This table gives the electron affinity and mean nearest-neighbour distance of 6 films with (11-20) faces. All values were calculated with PBE using the unnamed code.

```
crystal           crystal structure    film  electron affinity (eV)  mean nearest-neighbour distance (Å)
AlInO3(11-20)                   R3m   9.8 Å                   4.439                               1.9094
GaInAs2(11-20)                  R3m   4.2 Å                   3.662                               2.4863
K4ZnP2(11-20)                  R-3m  14.2 Å                   2.309                               2.7990
CaSb2O6(11-20)                P-31m  10.6 Å                   5.350                               2.0160
Al2AsP(11-20)                   R3m   6.0 Å                   5.075                               2.3941
Y2Ni2BiSb(11-20)                R3m   9.1 Å                   3.431                               2.6581
```

The electron affinity and the mean nearest-neighbour distance mostly move in opposite directions in this table: a larger electron affinity usually goes with a smaller mean nearest-neighbour distance. For CaSb2O6(11-20) and AlInO3(11-20), the trend is reversed: CaSb2O6(11-20) has the larger electron affinity of the two (5.350 eV and 4.439 eV), but the mean nearest-neighbour distance of CaSb2O6(11-20) (2.0160 Å) is larger than that of AlInO3(11-20) (1.9094 Å). The smallest electron affinity in this set is that of K4ZnP2(11-20) (2.309 eV), and the largest is that of CaSb2O6(11-20) (5.350 eV).